We report here the band gaps of 13 crystals that contain scandium, as calculated at the LDA level in CP2K. The structures were not relaxed in this step but had already been optimised with PBE. It should be borne in mind that the mean atomic mass is determined by the formula and not by the calculations.

| crystal | band gap (eV) | mean atomic mass (u) |
|---|---|---|
| Y2Sc4InN7 (R3m) | 0.241 | 40.8 |
| Sc3AlN4 (R-3m) | 0.145 | 27.2 |
| LaScO3 (C2/m) | 3.604 | 46.4 |
| Sc8AlBN10 (R-3m) | 0.000 | 26.9 |
| YSc4AlN6 (C2) | 0.168 | 31.6 |
| YSc4N5 (Immm) | 0.000 | 33.9 |
| Sc2Ni2N3Cl3 (P-6m2) | 0.000 | 35.6 |
| ScAl3N4 (Cm) | 3.607 | 22.7 |
| Sc4AlGeC2 (P-6m2) | 0.000 | 37.9 |
| Sc8AlGaN10 (R-3m) | 0.146 | 29.8 |
| ScGaN2 (P4/mmm) | 0.000 | 35.7 |
| Sc3InN4 (Pmm2) | 1.318 | 38.2 |
| Sc4Zr3O12 (R-3) | 3.736 | 34.0 |

The mean atomic mass of YSc4N5 (33.9 u) is close to that of Sc4Zr3O12 (34.0 u), whereas their band gaps differ appreciably (0.000 eV and 3.736 eV). We find no evident correlation between the mean atomic mass and the band gap across these crystals. Separating the table into the 10 crystals that contain nitrogen and the others gives mean band gaps of 0.562 eV and 2.447 eV respectively.

It is well established that LDA tends to underestimate band gaps relative to measurement.